Mean nearest-neighbour distance, formation energy and density of crystals of four elements from calculation

The following table gives calculated values of mean nearest-neighbour distance, formation energy and density for 18 crystals of four elements. The calculations were carried out in SevenNet at the SevenNet-l3i5 level.

```
crystal              mean nearest-neighbour distance (Å)  formation energy (eV/atom)  density (g/cm³)
Mg2GeSnO4 (Pm)                                     2.009                     -1.7555            3.965
AlGa2InS6 (R3)                                     2.434                     -0.6056            4.041
Ag3Pt3SnSb (Pmm2)                                  2.764                     -0.1630           12.866
LuAl2BiO6 (P4/mmm)                                 2.018                     -2.5686            8.510
Li2AlGa2As (P3m1)                                  2.620                     -0.2770            3.873
YTaPb2S6 (C2/m)                                    2.573                     -1.0039            5.883
NaLiY2Te4 (Cm)                                     3.011                     -1.2938            4.855
Al2TeSeS (Cc)                                      2.393                     -0.8105            3.429
GaInTeSe (Ima2)                                    2.725                     -0.3994            5.504
CdPbSb4O12 (P-31m)                                 2.073                     -1.4091            6.411
Al6CoCu2Ag (P3m1)                                  2.453                     -0.2512            4.915
Cs2HfI3Cl3 (R3m)                                   2.942                     -1.7315            4.020
CuAgGeSe3 (Cm)                                     2.448                     -0.2191            5.449
KScTi2O6 (Amm2)                                    1.971                     -2.8869            3.706
Mn2Cu2PbAs (P4mm)                                  2.640                      0.1348            8.924
Ba3Zr2TiO9 (P-3m1)                                 2.232                     -3.1819            5.966
Ti5In2CoN2 (I4/mmm)                                2.226                     -0.7460            6.479
Sr2ZrHfO6 (P4/mmm)                                 2.248                     -3.2769            6.198
```

The calculated density reaches its largest value for Ag3Pt3SnSb, namely 12.866 g/cm³, and its smallest for Al2TeSeS, namely 3.429 g/cm³. The values of formation energy give no useful indication of the density within this set of crystals. The 3 crystals that contain silver have a mean density of 7.743 g/cm³, while the remaining crystals average 5.451 g/cm³.